### Table: defect formation energy, maximum shift of a host atom and outward shift of the neighbours of point defects in crystals that contain carbon

The table below lists 10 point defects in crystals that contain carbon with their defect formation energy, maximum shift of a host atom and outward shift of the neighbours. All values were calculated with MACE-MPA-0 in MACE 0.3.16.

```
crystal,crystal structure,defect,defect formation energy (eV),max. shift of a host atom (Å),mean outward shift of neighbours (Å)
SiC,Imm2,"C vacancy (site 3 of 3), cell of 29 atoms",1.1,0.53,0.218
BaHfCCl,R3m,"Cl-on-C antisite, cell of 28 atoms",-1.2,0.38,0.378
Zr2CN,P4/mmm,"N vacancy, cell of 31 atoms",3.6,0.09,0.086
Hf4C3N,Pm-3m,"N-on-C antisite, cell of 32 atoms",-1.8,0.02,0.016
NbSiC2,P3m1,"C-on-Si antisite, cell of 36 atoms",4.1,0.43,-0.270
Ti3NbCN3,R3m,"Ti vacancy (site 1 of 3), cell of 31 atoms",3.3,0.09,0.071
ZrHf3C2N2,Pmm2,"Hf vacancy (site 2 of 3), cell of 31 atoms",5.1,0.11,0.098
WSiC2,P3m1,"C-on-W antisite (site 2 of 2), −0.5% biaxial strain in the (0001) plane, cell of 32 atoms",3.3,0.76,-0.450
TiNbCN,P4/mmm,"N vacancy, cell of 31 atoms",2.3,0.13,0.098
Ti2Mo2CN,I-4m2,"Ti vacancy, cell of 29 atoms",3.5,0.11,-0.051
```

The outward shift of the neighbours does not follow the maximum shift of a host atom in any clear way in this set. Looking at the maximum shift of a host atom column, the values range from 0.02 Å for the N-on-C antisite in Hf4C3N up to 0.76 Å for the C-on-W antisite in WSiC2.

The defects are neutral, and their energies are given for atoms exchanged with the pure elements.